Below are the maximum gap near the Fermi level, substitution energy and maximum atomic spin moment of 6 phosphorus-doped crystals, obtained from r2SCAN+D3(BJ) calculations in VASP 6.6.1.

```
crystal  crystal structure                     defect  max. gap near the Fermi level (eV)  substitution energy (eV)  max. spin moment of an atom (μB)
HgO                   Pnma  P-doped, cell of 32 atoms                                0.64                       2.0                             0.278
SnSeS                 P2/m  P-doped, cell of 24 atoms                                0.59                       2.0                             0.287
HfSnS4                P3m1  P-doped, cell of 24 atoms                                0.72                       3.1                             0.263
Ga3InS4               P3m1  P-doped, cell of 32 atoms                                1.11                       1.9                             0.187
GaS               P6_3/mmc  P-doped, cell of 32 atoms                                1.33                       2.1                             0.199
AlSe                 P-6m2  P-doped, cell of 32 atoms                                1.03                       1.8                             0.185
```

No crystal in the table exceeds P-doped SnSeS in maximum atomic spin moment, at 0.287 μB, and none falls below P-doped AlSe, at 0.185 μB. The maximum gap near the Fermi level broadly decreases as the maximum atomic spin moment increases across the table. P-doped GaS is an exception: its maximum atomic spin moment is larger than that of P-doped AlSe (0.199 μB against 0.185 μB), yet its maximum gap near the Fermi level is larger (1.33 eV against 1.03 eV). All defects are taken as neutral, with energies for atoms exchanged with the pure elements.